Here I collect 8 crystals of two elements together with their minimum direct gap, elastic constant C33 and elastic constant C12. All values come from my own r2SCAN+D3(BJ)-ATM calculations in the unnamed plane-wave code.

```json
[
  {"crystal": "SnO2 (rutile)", "minimum direct gap (eV)": 1.824, "C33 (GPa)": 442.4, "C12 (GPa)": 179.8},
  {"crystal": "GaSe (P6_3/mmc)", "minimum direct gap (eV)": 1.508, "C33 (GPa)": 30.6, "C12 (GPa)": 26.4},
  {"crystal": "AlAs (wurtzite)", "minimum direct gap (eV)": 2.336, "C33 (GPa)": 164.1, "C12 (GPa)": 53.0},
  {"crystal": "SiO2 (rutile)", "minimum direct gap (eV)": 6.596, "C33 (GPa)": 772.9, "C12 (GPa)": 211.2},
  {"crystal": "GaS (R-3m)", "minimum direct gap (eV)": 2.109, "C33 (GPa)": 33.5, "C12 (GPa)": 32.6},
  {"crystal": "GeO2 (rutile)", "minimum direct gap (eV)": 2.579, "C33 (GPa)": 591.4, "C12 (GPa)": 192.7},
  {"crystal": "HfO2 (rutile)", "minimum direct gap (eV)": 4.546, "C33 (GPa)": 491.8, "C12 (GPa)": 203.7},
  {"crystal": "CdCl2 (R-3m)", "minimum direct gap (eV)": 4.372, "C33 (GPa)": 20.7, "C12 (GPa)": 22.2}
]
```

If we sort the table by elastic constant C12, CdCl2 comes at one end with 22.2 GPa and SiO2 at the other with 211.2 GPa. As a rough rule, the higher the elastic constant C33, the higher the elastic constant C12, with some exceptions. Not every pair fits. For GeO2 and HfO2 the elastic constant C33 is 591.4 GPa and 491.8 GPa, the elastic constant C12 192.7 GPa and 203.7 GPa, so GeO2 has the lower elastic constant C12 in spite of its higher elastic constant C33.